We calculated mean nearest-neighbour distance, Young's modulus, Debye temperature and bulk modulus for 18 crystals that contain tellurium. The runs used PBEsol in VASP. Results are in the table.

```
crystal      structure  mean nearest-neighbour distance (Å)  Young's modulus (GPa)  elastic Debye temperature (K)  bulk modulus (GPa)
Mg3CdTe4         P-43m                                2.791                     33                            174                  38
BeCd2Te2Se        P3m1                                2.572                     33                            163                  46
Hg3TeS2           P3m1                                2.586                     38                            146                  51
CdHg4Te5          Imm2                                2.818                     38                            141                  42
Cd3HgTe2SeS         Cm                                2.632                     39                            163                  47
ZnCd3Te2SeS         Cm                                2.523                     45                            190                  51
In4TeS3             Pm                                2.574                     49                            211                  33
GeSn2Te2Se        P3m1                                2.941                     67                            224                  44
Mg2SnTe3          Immm                                2.976                     69                            243                  49
GaCuTe2          I-42d                                2.568                     69                            233                  56
Be3HgTe4         P-43m                                2.504                     72                            244                  55
PdPtTe4         P2_1/c                                2.705                     77                            201                  98
Zn6TeS5           P31m                                2.344                     82                            318                  72
LaTe         CsCl type                                3.353                     89                            231                  66
Ge3SnTe4          R-3m                                2.981                     95                            269                  53
Be6TeS5             Cm                                2.117                    147                            585                  88
Hf2TeN2          P-3m1                                2.315                    198                            354                 153
B2TeC            I-42d                                1.843                    336                            718                 174
```

Sorting by bulk modulus roughly sorts by Young's modulus too. A higher bulk modulus mostly means a higher Young's modulus. Hg3TeS2 and GeSn2Te2Se go against this. Hg3TeS2 has the higher bulk modulus (51 GPa against 44 GPa), yet its Young's modulus is lower: 38 GPa against 67 GPa.